### Crystals of space group P3m1: calculated density of states near the Fermi level and volume per atom

For 12 crystals of space group P3m1, the table reports density of states near the Fermi level and volume per atom as obtained from calculations with r2SCAN. These calculations were carried out in VASP.

```json
[
  {"crystal": "GaIn2Sb3", "DOS within 0.2 eV of the Fermi level (states/eV per atom)": 0.02, "volume per atom (Å³)": 33.171},
  {"crystal": "AlIn3Sb3N", "DOS within 0.2 eV of the Fermi level (states/eV per atom)": 0.14, "volume per atom (Å³)": 28.525},
  {"crystal": "Ga2In2BiAs3", "DOS within 0.2 eV of the Fermi level (states/eV per atom)": 0.10, "volume per atom (Å³)": 27.861},
  {"crystal": "Ge2Sn", "DOS within 0.2 eV of the Fermi level (states/eV per atom)": 0.04, "volume per atom (Å³)": 26.918},
  {"crystal": "AlIn2SbP2", "DOS within 0.2 eV of the Fermi level (states/eV per atom)": 0.02, "volume per atom (Å³)": 26.776},
  {"crystal": "SrAl2GaAs", "DOS within 0.2 eV of the Fermi level (states/eV per atom)": 0.19, "volume per atom (Å³)": 23.386},
  {"crystal": "In2BAsP2", "DOS within 0.2 eV of the Fermi level (states/eV per atom)": 0.05, "volume per atom (Å³)": 21.831},
  {"crystal": "AlInSbN", "DOS within 0.2 eV of the Fermi level (states/eV per atom)": 0.19, "volume per atom (Å³)": 21.629},
  {"crystal": "InB2As3", "DOS within 0.2 eV of the Fermi level (states/eV per atom)": 0.28, "volume per atom (Å³)": 18.515},
  {"crystal": "CoNi2Pt3Si3", "DOS within 0.2 eV of the Fermi level (states/eV per atom)": 0.41, "volume per atom (Å³)": 14.095},
  {"crystal": "AlB3As3N", "DOS within 0.2 eV of the Fermi level (states/eV per atom)": 0.12, "volume per atom (Å³)": 13.798},
  {"crystal": "HfNbWC3", "DOS within 0.2 eV of the Fermi level (states/eV per atom)": 0.34, "volume per atom (Å³)": 11.319}
]
```

GaIn2Sb3 shows the largest volume per atom in the table, with 33.171 Å³. HfNbWC3 lies at the other end, with 11.319 Å³. The data show a tendency for the volume per atom and the density of states near the Fermi level to move in opposite directions. A crystal with a larger volume per atom mostly has a lower density of states near the Fermi level.

The trend does not hold for AlIn3Sb3N relative to AlIn2SbP2. The volume per atom is larger for AlIn3Sb3N (28.525 Å³) than for AlIn2SbP2 (26.776 Å³). The density of states near the Fermi level of AlIn3Sb3N (0.14 states/eV per atom) is nonetheless higher than that of AlIn2SbP2 (0.02 states/eV per atom). The comparison of SrAl2GaAs with AlB3As3N gives a further counterexample. Although SrAl2GaAs has a larger volume per atom than AlB3As3N (23.386 Å³ against 13.798 Å³), its density of states near the Fermi level is higher (0.19 states/eV per atom against 0.12 states/eV per atom).